# The density of states near the Fermi level and Fermi velocity of crystals with the Heusler structure

The following table gives calculated values for 8 crystals with the Heusler structure: the density of states near the Fermi level and Fermi velocity, obtained with optB88-vdW in CP2K 2026.2. The crystal structures were relaxed beforehand with PBEsol. The mean atomic mass is not a result of the calculations. It follows directly from the chemical formula.

| crystal | DOS within 0.2 eV of the Fermi level (states/eV per atom) | mean atomic mass (u) | mean Fermi velocity (×10⁵ m/s) |
|---|---|---|---|
| TiHgPd2 | 0.9 | 115.32 | 3.54 |
| TiPd2Ir | 0.9 | 113.23 | 2.87 |
| TiAgPd2 | 1.0 | 92.14 | 3.59 |
| LiGa2Ir | 0.4 | 84.65 | 8.05 |
| TiNbMo2 | 1.0 | 83.17 | 5.24 |
| TiZnPd2 | 0.8 | 81.52 | 3.61 |
| LiAl2Ir | 0.4 | 63.28 | 7.78 |
| LiAl2Pd | 0.2 | 41.83 | 10.77 |

The Fermi velocity mostly runs against the density of states near the Fermi level: crystals with a higher density of states near the Fermi level generally show a lower Fermi velocity. Not every pair follows the tendency. TiAgPd2 has the higher density of states near the Fermi level (1.0 states/eV per atom, compared with 0.9 states/eV per atom for TiPd2Ir), yet its Fermi velocity is higher (3.59 ×10⁵ m/s, compared with 2.87 ×10⁵ m/s). TiNbMo2 and TiHgPd2 also go against the tendency. The density of states near the Fermi level of TiNbMo2 is higher, 1.0 states/eV per atom compared with 0.9 states/eV per atom, but its Fermi velocity is higher, with 5.24 ×10⁵ m/s against 3.54 ×10⁵ m/s for TiHgPd2. Among the crystals, 5 contain titanium. Their mean density of states near the Fermi level is 0.9 states/eV per atom, while the other crystals have a mean of 0.3 states/eV per atom.